Calculated minimum direct gap and effective hole mass for crystals that contain hafnium

Using SIESTA 5.4.2 and PW91, the minimum direct gap and effective hole mass were calculated for 13 crystals that contain hafnium. The results are tabulated below. The crystal structures used here had previously been relaxed with PBE.

| crystal | structure | minimum direct gap (eV) | hole mass (mₑ) |
|---|---|---|---|
| ZrHfPb2O6 | I4mm | 2.64 | 0.61 |
| Sr2HfSnO6 | P4/m | 3.56 | 1.17 |
| BaHfAl2O6 | Imm2 | 3.87 | 1.17 |
| NaScHf2O6 | I-42m | 3.11 | 1.23 |
| Sr3Zr2HfO9 | P-3m1 | 3.57 | 1.27 |
| HfAl2PbO6 | Imm2 | 3.38 | 1.30 |
| Ca3Zr2HfO9 | P-3m1 | 3.50 | 1.41 |
| HfSn3O8 | Pmmm | 1.14 | 1.62 |
| HfFe2PbO6 | R3 | 1.05 | 1.71 |
| HfGeO4 | Cmmm | 1.28 | 1.74 |
| Zr2HfGe3O9 | P-3m1 | 2.02 | 1.84 |
| Hf3GeO8 | Pmmm | 1.22 | 2.06 |
| HfTi2SiO8 | C2/m | 1.78 | 2.46 |

A larger minimum direct gap usually goes with a smaller effective hole mass in this table. Sr3Zr2HfO9 and ZrHfPb2O6 run counter to this tendency. Sr3Zr2HfO9 has the larger minimum direct gap of the two, 3.57 eV against 2.64 eV, but a larger effective hole mass, 1.27 mₑ against 0.61 mₑ. The effective hole masses range from 0.61 mₑ for ZrHfPb2O6 to 2.46 mₑ for HfTi2SiO8. A mean effective hole mass of 1.88 mₑ is found for the 3 crystals that contain germanium, against 1.40 mₑ for all other entries.